Calculated Debye temperature, Young's modulus, bulk modulus and density for 9 crystals of space group Pm-3. Method PBEsol, program Quantum ESPRESSO 7.5.

\begin{tabular}{lrrrr}
\hline
crystal & elastic Debye temperature (K) & Young's modulus (GPa) & bulk modulus (GPa) & density (g/cm³) \\
\hline
TaW7 & 340 & 332 & 304 & 18.85 \\
PtIrMo6 & 373 & 271 & 299 & 13.22 \\
PtRhMo6 & 393 & 272 & 289 & 12.05 \\
AgPtMo6 & 359 & 229 & 268 & 11.92 \\
CuPtMo6 & 422 & 298 & 275 & 11.73 \\
AlPtMo6 & 462 & 335 & 267 & 10.98 \\
Nb6IrSn & 368 & 224 & 204 & 10.39 \\
Mo6SiGe & 508 & 345 & 264 & 9.66 \\
Nb6SnSb & 344 & 179 & 182 & 9.17 \\
\hline
\end{tabular}

Crystals with a higher bulk modulus mostly have a higher density as well. Counterexample: bulk modulus of CuPtMo6 is higher than that of AgPtMo6 (275 GPa, 268 GPa), yet the density of CuPtMo6 is lower (11.73 g/cm³, 11.92 g/cm³). The highest density belongs to TaW7 (18.85 g/cm³) and the lowest to Nb6SnSb (9.17 g/cm³).